# Overview of formation energy and lattice parameter a for crystals of space group P3m1 that contain carbon

For 8 crystals of space group P3m1 that contain carbon we calculated the formation energy and lattice parameter a with PW91 in GPAW 26.7.0, and the results are in the table below. The mean atomic mass in the table comes straight from the formula, not from the calculations.

| crystal | formation energy (eV/atom) | mean atomic mass (u) | a (Å) |
|---|---|---|---|
| ZrSiC2 | -0.098 | 35.83 | 3.34 |
| HfSiC2 | -0.118 | 57.65 | 3.34 |
| TaSiC2 | -0.031 | 58.26 | 3.24 |
| NbSiC2 | 0.003 | 36.25 | 3.23 |
| ZrHfCN | -1.243 | 73.93 | 3.22 |
| NbW2C3 | 0.282 | 82.77 | 3.20 |
| HfNbCN | -1.090 | 74.35 | 3.13 |
| HfTaCN | -1.085 | 96.36 | 3.12 |

- On the whole, the lattice parameter a and the mean atomic mass move in opposite directions: a larger lattice parameter a tends to come with a lower mean atomic mass.
- The trend breaks for HfSiC2 and NbSiC2. HfSiC2 has a lattice parameter a of 3.34 Å and NbSiC2 one of 3.23 Å, yet the mean atomic mass is 57.65 u for HfSiC2 and 36.25 u for NbSiC2, so higher for HfSiC2.
- Averaged over the 4 crystals that contain silicon, the lattice parameter a is 3.29 Å. For the rest it is 3.17 Å.